**Calculated mean nearest-neighbour distance, band gap, effective electron mass and density for crystals that contain arsenic**

The mean nearest-neighbour distance, band gap, effective electron mass and density given here for 7 crystals that contain arsenic were obtained by calculation, using PBE as implemented in GPAW.

\begin{tabular}{lrrrrr}
\hline
crystal & structure & mean nearest-neighbour distance (Å) & band gap (eV) & electron mass (mₑ) & density (g/cm³) \\
\hline
KMgAs & P4/nmm & 2.9863 & 1.147 & 0.139 & 2.80 \\
AlGa5As4P2 & R3 & 2.4402 & 0.678 & 0.069 & 4.44 \\
AlIn2AsP2 & Cm & 2.4882 & 0.641 & 0.069 & 4.31 \\
OsAs2 & Pnnm & 2.4661 & 0.588 & 0.327 & 10.84 \\
AlB2As3 & Imm2 & 2.1555 & 0.546 & 0.352 & 4.49 \\
GaBAs2 & P-4m2 & 2.2391 & 0.404 & 0.246 & 5.14 \\
CdSiAs2 & I-42d & 2.4652 & 0.387 & 0.038 & 4.87 \\
\hline
\end{tabular}

As a general tendency, the density is lower where the band gap is larger. Compare OsAs2 with CdSiAs2. Although OsAs2 has the larger band gap (0.588 eV, against 0.387 eV for CdSiAs2), its density of 10.84 g/cm³ is higher than the 4.87 g/cm³ of CdSiAs2. The band gap ranges from 0.387 eV for CdSiAs2 to 1.147 eV for KMgAs.